**Densities of crystals that contain boron: calculated values**

For 17 crystals that contain boron, I calculated the densities with PBE in VASP. The results are in the table below. The mean atomic mass is simply derived from the formula and is not a calculated result.

```
crystal          mean atomic mass (u)  density (g/cm³)
LiBC3 (P4mm)                     10.8             2.54
B3N2 (P4/mbm)                    12.1             1.78
SiB5 (P-6m2)                     13.7             2.92
AlBO2 (Cc)                       17.4             2.74
Si2BO3 (P4mm)                    19.2             2.68
BP2 (P4_2)                       24.3             2.76
Mg2PtB6 (R-3m)                   34.3             4.17
PdB3 (P4/mmm)                    34.7             5.87
Al3B2Sb (Amm2)                   37.4             3.96
Ag2B3 (R-3m)                     49.6             7.12
HfSi2B2 (P-1)                    51.3             6.75
GaB2As3 (I-4m2)                  52.7             5.18
Sr3B (Fm-3m)                     68.4             3.44
HfBO (P6_3/mmc)                  68.4             6.61
Ca2PbB (P4/mmm)                  74.5             5.05
Pr3B (Fm-3m)                    108.4             7.04
BBi (P6_3/mmc)                  109.9             8.59
```

Crystals with a higher mean atomic mass tend, on the whole, to have a higher density as well. An exception can be seen in Sr3B, whose mean atomic mass (68.4 u) is higher than that of PdB3 (34.7 u), while its density (3.44 g/cm³) is lower than that of PdB3 (5.87 g/cm³). One might expect Sr3B to be denser than PdB3, since its atoms are heavier. They are, however, spread over more room (33.0 Å³ per atom against 9.8 Å³), and this accounts for its lower density. The highest density belongs to BBi (8.59 g/cm³), and the lowest density to B3N2 (1.78 g/cm³).

It should be kept in mind that PBE usually yields slightly larger volumes than measured, and hence slightly low densities.